For 13 films that contain oxygen, the band gap and surface energy were calculated with PBEsol using GPAW 26.7.0 with local orbitals, and the results are collected in the table.

```
crystal        crystal structure    film  band gap (eV)  surface energy (J/m²)
ZrTiO4(100)               Pmn2_1   3.9 Å           4.07                    0.5
HfO2(100)               P4_2/nmc   7.1 Å           3.60                    1.5
ZrO2(001)                   Pnma   6.5 Å           3.37                    1.5
MgTa2O6(100)            P4_2/mnm   4.7 Å           3.24                    1.3
SiO2(100)                 Pna2_1  10.2 Å           2.51                    2.0
MgAs2O6(100)            P4_2/mnm   8.9 Å           1.61                    0.7
AlCuO2(11-20)           P6_3/mmc   5.7 Å           1.59                    1.6
TiSiO4(100)                 Cmmm   9.4 Å           0.58                    1.1
ZnO(110)               rock salt   7.5 Å           0.00                    1.9
CuO(101)                P4_2/mmc  10.1 Å           0.00                    1.0
InAu3O2(0001)               R-3m  10.1 Å           0.00                    0.4
Ti2O3(0001)                 R-3c   9.3 Å           0.00                    2.0
InCu3O2(0001)               R-3m   9.7 Å           0.00                    0.3
```

MgAs2O6(100) and AlCuO2(11-20) had nearly the same band gap (1.61 eV and 1.59 eV) but a clearly different surface energy: 0.7 J/m² against 1.6 J/m². Within this set, knowing the band gap of a crystal said little about its surface energy.